Using VASP at the MS2 level, we obtain the densities of states near the Fermi level of 7 crystals that contain tellurium, listed in the table. Before these calculations, we relax the crystal structures with PBE+D3(BJ). Unlike the other columns, the mean atomic mass results from the formula alone.

```
crystal	structure	mean atomic mass (u)	DOS within 0.2 eV of the Fermi level (states/eV per atom)
ReWTe2S2	P-6m2	115	0.37
ReMoTe2S2	P-6m2	100	0.43
NiPdTe4	P2/m	113	0.47
TiTe2	CdI2 type	101	0.42
TiReTe2S2	P-6m2	92	0.65
VPt2Te2Se4	P-3m1	112	0.34
SbTe	rock salt	125	0.64
```

The density of states near the Fermi level does not follow the mean atomic mass in any clear way across these crystals.